Here the density of states near the Fermi level, bulk modulus, transverse speed of sound and estimated Vickers hardness of 6 crystals that contain phosphorus are shown. Each value was calculated in VASP, with PBEsol as the method.

| crystal | structure | DOS within 0.2 eV of the Fermi level (states/eV per atom) | bulk modulus (GPa) | transverse speed of sound (km/s) | estimated Vickers hardness (GPa) |
|---|---|---|---|---|---|
| AlInSbP | Pmm2 | 0.366 | 60 | 2.5 | 4 |
| Al4PN3 | R3m | 0.137 | 148 | 4.7 | 10 |
| Al2PN | P-4m2 | 0.103 | 125 | 4.6 | 9 |
| B3PN2 | P3m1 | 0.063 | 253 | 7.6 | 29 |
| Al4SbP3 | R3m | 0.049 | 74 | 3.5 | 6 |
| Ga3SbAsP | P3m1 | 0.032 | 65 | 2.7 | 6 |

The lowest transverse speed of sound in this set, 2.5 km/s, belongs to AlInSbP, and the highest transverse speed of sound, 7.6 km/s, belongs to B3PN2. Without exception, each crystal takes the same place in the order by bulk modulus as in the order by transverse speed of sound. If only the 3 crystals that contain antimony are considered, a mean transverse speed of sound of 2.9 km/s is obtained, compared with 5.6 km/s for the remaining crystals.